**Crystals that contain iron, calculated density of states near the Fermi level and maximum atomic spin moment**

The table below lists the density of states near the Fermi level and maximum atomic spin moment of 10 crystals that contain iron, calculated at the WC level with Quantum ESPRESSO 7.5. All structures were first relaxed at the PBEsol level.

| crystal | structure | DOS within 0.2 eV of the Fermi level (states/eV per atom) | max. spin moment of an atom (μB) |
|---|---|---|---|
| FeNiPt | Imm2 | 0.82 | 2.9 |
| Fe5Co4Pt | P4/mmm | 0.71 | 2.8 |
| Fe6NiPt | P4/mmm | 0.92 | 2.7 |
| FeCo | R-3m | 1.10 | 2.4 |
| Fe3NiN | Pm-3m | 1.00 | 2.2 |
| ScFeO3 | R3c | 0.71 | 2.0 |
| FeCoPt2 | Pmmm | 1.82 | 1.8 |
| Fe3ReN | Pm-3m | 1.39 | 1.4 |
| Ti4FeCuIr2 | R-3m | 0.77 | 0.9 |
| Sc3FeC4 | Immm | 0.37 | 0.6 |

For this set of crystals, knowing the maximum atomic spin moment gives little guide to the density of states near the Fermi level. For the 4 entries that contain platinum, the mean maximum atomic spin moment is 2.5 μB. The remaining entries have a mean of 1.6 μB.